**Calculated values of maximum atomic spin moment and maximum gap near the Fermi level across point defects in crystals that contain bismuth**

For 10 point defects in crystals that contain bismuth, we calculated the maximum atomic spin moment and maximum gap near the Fermi level with PBE+D3(BJ), using VASP 6.6.1, and the results are collected in the table below.

| crystal | crystal structure | defect | max. spin moment of an atom (μB) | max. gap near the Fermi level (eV) |
|---|---|---|---|---|
| BiSbSe2I2 | Pmn2_1 | P-doped, cell of 24 atoms | 0.1 | 1.048 |
| Bi2SeO5 | Aem2 | Zn-doped, cell of 32 atoms | 0.1 | 2.772 |
| BiSCl | Pnma | Cl interstitial, cell of 25 atoms | 0.2 | 1.552 |
| Bi4Te3S3 | C2/m | Bi vacancy (site 1 of 2), cell of 29 atoms | 0.2 | 0.249 |
| PbBi4Te7 | P-3m1 | Pb-on-Te antisite (site 4 of 4), cell of 36 atoms | 0.2 | 0.243 |
| BiBr3 | P-31m | 8.33% Te | 0.4 | 1.158 |
| BiF5 | I4/m | Hf-doped, cell of 24 atoms | 0.5 | 3.730 |
| CuBiSCl2 | Cmcm | 25% Zr | 0.5 | 0.506 |
| BiSbTe3 | R3m | Ti-doped, cell of 35 atoms | 0.7 | 0.361 |
| Bi2Se3 | Pnma | 12.5% Cr | 3.0 | 0.539 |

The data give no clear sign that the maximum gap near the Fermi level depends on the maximum atomic spin moment in this set. Of the entries, 3 crystals contain tellurium, and their mean maximum gap near the Fermi level is 0.284 eV, whereas the remaining crystals average 1.615 eV.